# Results for films that contain gallium: surface energy, ionisation energy, band gap and electron affinity

Below are 10 films that contain gallium with their surface energy, ionisation energy, band gap and electron affinity. All values were calculated with PBE in GPAW.

```
crystal            crystal structure    film  surface energy (J/m²)  ionisation energy (eV)  band gap (eV)  electron affinity (eV)
Ga3AlAs4(010)                     Cm   8.1 Å                  0.512                    5.28            1.4                   3.838
CaGa2Sb2(11-20)                 R-3m   8.7 Å                  0.553                    3.94            0.2                   3.703
Al2GaSb2As(11-20)               P3m1   8.6 Å                  0.498                    4.88            0.8                   4.034
CsGaS2(001)                     C2/c  13.8 Å                  0.361                    5.24            2.6                   2.595
AlGa2As3(100)                  I-4m2   6.1 Å                  0.656                    5.14            0.4                   4.777
GaAs(001)                       Pa-3   7.1 Å                  0.206                    5.23            1.3                   3.926
GaAuTe2(11-20)                   R3m   4.5 Å                  0.059                    5.39            1.6                   3.839
Al4GaAs5(100)                   Imm2   8.1 Å                  0.682                    5.29            1.2                   4.085
AlGa2Sb3(100)                   Imm2   4.4 Å                  0.395                    4.94            1.1                   3.849
AlGa2SbAs2(100)                I-4m2   4.2 Å                  0.445                    4.97            1.1                   3.920
```

In most cases a higher ionisation energy goes with a larger band gap, although there are exceptions. There are exceptions, such as AlGa2As3(100) compared with AlGa2Sb3(100). The ionisation energy is higher for AlGa2As3(100), at 5.14 eV rather than 4.94 eV, and yet the band gap is smaller, at 0.4 eV rather than 1.1 eV. The same happens with Al4GaAs5(100) and CsGaS2(001). Al4GaAs5(100) has the higher ionisation energy, at 5.29 eV compared with 5.24 eV, and yet its band gap is smaller, at 1.2 eV compared with 2.6 eV for CsGaS2(001).